For 10 crystals of space group I4/mcm, the Grüneisen parameter, minimum direct gap, longitudinal speed of sound and linear thermal expansion coefficient at 300 K were calculated with PBEsol using VASP, and the results are collected in the table below.

| crystal | Grüneisen parameter at 300 K | minimum direct gap (eV) | longitudinal speed of sound (km/s) | linear thermal expansion at 300 K (×10⁻⁶/K) |
|---|---|---|---|---|
| RbInTe2 | 1.263 | 1.3 | 2.5 | 27.52 |
| InTlTe2 | 1.718 | 0.4 | 2.5 | 28.13 |
| KInTe2 | 1.285 | 1.1 | 2.6 | 27.54 |
| CsInSe2 | 1.293 | 1.7 | 2.6 | 26.90 |
| KAuF4 | 1.235 | 2.4 | 2.7 | 35.94 |
| KInSe2 | 1.277 | 1.7 | 3.0 | 27.32 |
| KAgF4 | 1.201 | 1.9 | 3.3 | 35.33 |
| KBrF4 | 1.329 | 3.3 | 3.3 | 42.07 |
| KHF2 | 1.878 | 7.1 | 4.5 | 46.72 |
| BaZrO3 | 1.766 | 3.1 | 6.4 | 8.94 |

The longitudinal speed of sound and the minimum direct gap broadly rise together: entries whose longitudinal speed of sound is higher mostly have a minimum direct gap that is larger too. One departure from the trend involves KInTe2 and RbInTe2. The longitudinal speed of sound is 2.6 km/s for KInTe2 and 2.5 km/s for RbInTe2, whereas the minimum direct gap is 1.1 eV and 1.3 eV respectively, so the minimum direct gap of KInTe2 is smaller despite its higher longitudinal speed of sound. If the table is divided according to whether the crystals contain indium, the 5 that do have a mean longitudinal speed of sound of 2.6 km/s and the rest 4.0 km/s.